**Calculated effective electron mass and minimum direct gap of crystals of four elements**

Calculated values of the effective electron mass and minimum direct gap are reported here for 20 crystals of four elements. All calculations were carried out in ABINIT at the PBEsol level.

```
crystal     structure  electron mass (mₑ)  minimum direct gap (eV)
Ba2SrP2O8        R-3m               0.838                     5.52
CsRbSnF6         P3m1               0.660                     5.47
Ca2TiSnO6        I4/m               0.696                     3.19
Li2MgTa2O7     I4/mmm               0.435                     2.75
LuScGa2O6       P-3m1               0.348                     2.75
Li2TiTeO6          R3               0.947                     2.71
Mg2Ga3InO8       R-3m               0.274                     2.68
KNaTa2O6         Amm2               0.395                     2.41
GaIn2BiO6          R3               0.530                     2.39
TiSnPb2O6        P4mm               0.481                     2.21
NaCuH2Se2          C2               0.411                     2.12
BaSrTi2O6        Amm2               0.577                     2.05
Ba3ZrTi2O9       P4mm               0.630                     2.02
K2TaNbO6        Fm-3m               0.388                     1.81
YGa2BN4            Pm               0.218                     1.76
GeSnSeS3           P1               0.287                     1.70
Cs2TaNbO6       Fm-3m               0.397                     1.55
Zn3CdSe2S2       P3m1               0.115                     1.23
Mg2HfTiO6       Fm-3m               0.277                     1.20
AlGaIn3P5        Imm2               0.102                     1.07
```

Of all entries, Li2TiTeO6 has the largest effective electron mass, at 0.947 mₑ, while AlGaIn3P5 has the smallest, at 0.102 mₑ. Where the effective electron mass is larger, the minimum direct gap is mostly larger too.

This tendency is not followed by Ba3ZrTi2O9 and LuScGa2O6. Although Ba3ZrTi2O9 has the larger effective electron mass (0.630 mₑ, compared with 0.348 mₑ for LuScGa2O6), its minimum direct gap of 2.02 eV is smaller than the 2.75 eV of LuScGa2O6. A deviation of the same kind is observed for Cs2TaNbO6 relative to Mg2Ga3InO8. The effective electron mass of Cs2TaNbO6 is larger, at 0.397 mₑ against 0.274 mₑ, but a smaller minimum direct gap is obtained for it (1.55 eV against 2.68 eV). A mean effective electron mass of 0.682 mₑ is found for the 3 crystals that contain barium, compared with 0.409 mₑ for the rest.